Calculated elastic constant C44, Young's modulus and density are given here for 15 crystals of three elements. The method is r2SCAN, and the program is the unnamed code.

| crystal | structure | C44 (GPa) | Young's modulus (GPa) | density (g/cm³) |
|---|---|---|---|---|
| TiNb2N3 | P-6m2 | 158 | 489.16 | 7.279 |
| Al2RhOs | Heusler | 138 | 344.55 | 10.822 |
| LuGaO3 | P6_3cm | 115 | 225.51 | 8.235 |
| Al3CuIr | P3m1 | 78 | 213.97 | 7.336 |
| BiVO4 | P4/nbm | 55 | 129.80 | 7.113 |
| Si2Ge3Sn | P3m1 | 46 | 124.21 | 4.596 |
| La4Y2O9 | R3 | 65 | 102.27 | 6.272 |
| CaZnO2 | P-6m2 | 67 | 97.36 | 4.117 |
| CuAgPt | half-Heusler | 26 | 76.23 | 12.258 |
| ZrSn3S8 | R-3m | 23 | 67.21 | 4.087 |
| MgZn2Se3 | P3m1 | 20 | 64.11 | 4.543 |
| NaMgP | P4/nmm | 18 | 62.19 | 2.037 |
| MgCdSe2 | P-3m1 | 14 | 61.87 | 5.573 |
| Hg4TeSe3 | P3m1 | 11 | 35.20 | 7.802 |
| ScAsO4 | I-4 | 2 | 14.78 | 2.260 |

Crystals with a higher Young's modulus mostly have a higher elastic constant C44 as well. The rule has exceptions. Compare BiVO4 with CaZnO2. The Young's modulus of BiVO4 is higher: 129.80 GPa against 97.36 GPa. The elastic constant C44 of BiVO4 is lower: 55 GPa against 67 GPa. Of the crystals in the table, TiNb2N3 has the highest Young's modulus, at 489.16 GPa. The lowest Young's modulus belongs to ScAsO4, at 14.78 GPa.